Computed lattice parameter c, formation energy and volume per atom for crystals of space group C2

The table below lists the lattice parameter c, formation energy and volume per atom of 8 crystals of space group C2, all calculated with r2SCAN in the unnamed plane-wave code.

<table>
<tr><th>crystal</th><th>c (Å)</th><th>formation energy (eV/atom)</th><th>volume per atom (Å³)</th></tr>
<tr><td>Cs2BiSbO4</td><td>5.7801</td><td>-1.545</td><td>24.3</td></tr>
<tr><td>Zn2Si2SbAs3</td><td>5.7376</td><td>-0.197</td><td>22.9</td></tr>
<tr><td>Zn2Sn2Sb3P</td><td>6.1375</td><td>-0.127</td><td>29.0</td></tr>
<tr><td>ZrTiN2</td><td>5.4102</td><td>-1.886</td><td>10.9</td></tr>
<tr><td>Na2BiSbO4</td><td>5.7214</td><td>-1.548</td><td>15.4</td></tr>
<tr><td>K2BiSbO4</td><td>5.7871</td><td>-1.574</td><td>18.9</td></tr>
<tr><td>Zn2Si2Sb3As</td><td>5.9393</td><td>-0.072</td><td>25.9</td></tr>
<tr><td>Zn2Sn2SbP3</td><td>5.8212</td><td>-0.199</td><td>24.6</td></tr>
</table>

On the whole, crystals with a larger volume per atom also have a larger lattice parameter c, though the rule is not strict. The trend is not without exceptions. The volume per atom of Cs2BiSbO4 is larger than that of K2BiSbO4, 24.3 Å³ compared with 18.9 Å³, but the lattice parameter c of Cs2BiSbO4 is smaller: 5.7801 Å against 5.7871 Å. Among the 4 crystals that contain zinc, the mean lattice parameter c comes to 5.9089 Å, whereas the other crystals average 5.6747 Å.